SIESTA calculations at the PBE level were carried out for 18 films that contain nickel, and the resulting work function and density of states near the Fermi level are tabulated below. All crystal structures had first been relaxed with LDA before the values were calculated.

```json
[
  {"crystal": "NiPtSi2(110)", "crystal structure": "P4mm", "film": "9.2 Å", "work function (eV)": 4.747, "DOS within 0.2 eV of the Fermi level (states/eV per atom)": 0.210},
  {"crystal": "CdNiO2(11-20)", "crystal structure": "P3m1", "film": "6.5 Å", "work function (eV)": 4.286, "DOS within 0.2 eV of the Fermi level (states/eV per atom)": 0.354},
  {"crystal": "Al3NiPd(11-20)", "crystal structure": "P3m1", "film": "8.1 Å", "work function (eV)": 4.423, "DOS within 0.2 eV of the Fermi level (states/eV per atom)": 0.384},
  {"crystal": "Al5Ni2Cu2Pt(11-20)", "crystal structure": "P3m1", "film": "6.0 Å", "work function (eV)": 4.421, "DOS within 0.2 eV of the Fermi level (states/eV per atom)": 0.451},
  {"crystal": "CoNiSi4(11-20)", "crystal structure": "R-3m", "film": "3.7 Å", "work function (eV)": 4.492, "DOS within 0.2 eV of the Fermi level (states/eV per atom)": 0.479},
  {"crystal": "Ni2SiGe(010)", "crystal structure": "Pmc2_1", "film": "11.2 Å", "work function (eV)": 4.170, "DOS within 0.2 eV of the Fermi level (states/eV per atom)": 0.488},
  {"crystal": "AlNi(10-11)", "crystal structure": "P6/mmm", "film": "10.5 Å", "work function (eV)": 4.084, "DOS within 0.2 eV of the Fermi level (states/eV per atom)": 0.528},
  {"crystal": "InNiCu(11-20)", "crystal structure": "P3m1", "film": "8.4 Å", "work function (eV)": 4.284, "DOS within 0.2 eV of the Fermi level (states/eV per atom)": 0.534},
  {"crystal": "Ni3Sn4(001)", "crystal structure": "C2/m", "film": "9.9 Å", "work function (eV)": 4.033, "DOS within 0.2 eV of the Fermi level (states/eV per atom)": 0.556},
  {"crystal": "NiPdSiGe(010)", "crystal structure": "Pmn2_1", "film": "5.5 Å", "work function (eV)": 4.578, "DOS within 0.2 eV of the Fermi level (states/eV per atom)": 0.584},
  {"crystal": "TiNiCu(110)", "crystal structure": "I4mm", "film": "10.8 Å", "work function (eV)": 4.285, "DOS within 0.2 eV of the Fermi level (states/eV per atom)": 0.589},
  {"crystal": "NiCu3(11-20)", "crystal structure": "R-3m", "film": "7.4 Å", "work function (eV)": 4.211, "DOS within 0.2 eV of the Fermi level (states/eV per atom)": 0.653},
  {"crystal": "MnNiP(010)", "crystal structure": "Pnma", "film": "6.9 Å", "work function (eV)": 4.372, "DOS within 0.2 eV of the Fermi level (states/eV per atom)": 0.750},
  {"crystal": "FeCoNiPt(110)", "crystal structure": "P4mm", "film": "3.7 Å", "work function (eV)": 4.763, "DOS within 0.2 eV of the Fermi level (states/eV per atom)": 0.980},
  {"crystal": "Ta2Ni(101)", "crystal structure": "I4/mcm", "film": "5.6 Å", "work function (eV)": 3.682, "DOS within 0.2 eV of the Fermi level (states/eV per atom)": 1.038},
  {"crystal": "Fe2CoNi(110)", "crystal structure": "P4/mmm", "film": "5.1 Å", "work function (eV)": 4.404, "DOS within 0.2 eV of the Fermi level (states/eV per atom)": 1.127},
  {"crystal": "Ti2Ni2SiGe(100)", "crystal structure": "Pmn2_1", "film": "5.5 Å", "work function (eV)": 4.213, "DOS within 0.2 eV of the Fermi level (states/eV per atom)": 1.179},
  {"crystal": "NiRu(100)", "crystal structure": "C2/m", "film": "4.2 Å", "work function (eV)": 4.845, "DOS within 0.2 eV of the Fermi level (states/eV per atom)": 1.779}
]
```

Among the crystals listed, NiRu(100) has the highest density of states near the Fermi level, at 1.779 states/eV per atom, and NiPtSi2(110) the lowest, at 0.210 states/eV per atom. Within this set of crystals, the density of states near the Fermi level shows no evident dependence on the work function. A close match in the work function is found between Al3NiPd(11-20) and Fe2CoNi(110) (4.423 eV and 4.404 eV). Their densities of states near the Fermi level, 0.384 states/eV per atom and 1.127 states/eV per atom, are clearly apart.